For 15 crystals of space group P3m1, we calculated the density of states near the Fermi level, volume per atom and Fermi velocity with optB88-vdW, using VASP 6.6.1. The results are collected in the following table.

```
crystal,DOS within 0.2 eV of the Fermi level (states/eV per atom),volume per atom (Å³),mean Fermi velocity (×10⁵ m/s)
AlCuAgIr,0.42,14.817,6.61
TiCrC,0.90,11.224,1.70
TiCuAg,0.88,15.601,3.13
TiIn2Ag,0.74,21.326,2.69
MnFeNi,1.36,10.540,2.67
InCuPd2,0.48,16.368,5.63
CuAgIrRu,0.82,14.633,4.47
NbBiCl,0.60,23.807,4.10
CuAgRhIr,0.98,14.662,3.66
Hg2PCl,0.17,29.277,3.62
Ga2SbN,0.37,19.858,4.69
CuAuPd2,0.76,15.266,4.12
NbSiC2,0.64,12.456,2.75
TiMoC,0.63,12.611,2.06
CuAgRu,0.98,14.504,3.84
```

Looking at the volume per atom column, the values range from 10.540 Å³ for MnFeNi up to 29.277 Å³ for Hg2PCl. In most cases, the crystal with the higher density of states near the Fermi level has the smaller volume per atom. This does not hold for TiCuAg and TiMoC. The density of states near the Fermi level of TiCuAg is higher (0.88 states/eV per atom against 0.63 states/eV per atom), but its volume per atom of 15.601 Å³ is larger than the 12.611 Å³ of TiMoC. Splitting the table helps here: the 3 crystals that contain carbon have an average volume per atom of 12.097 Å³, the other crystals one of 17.555 Å³.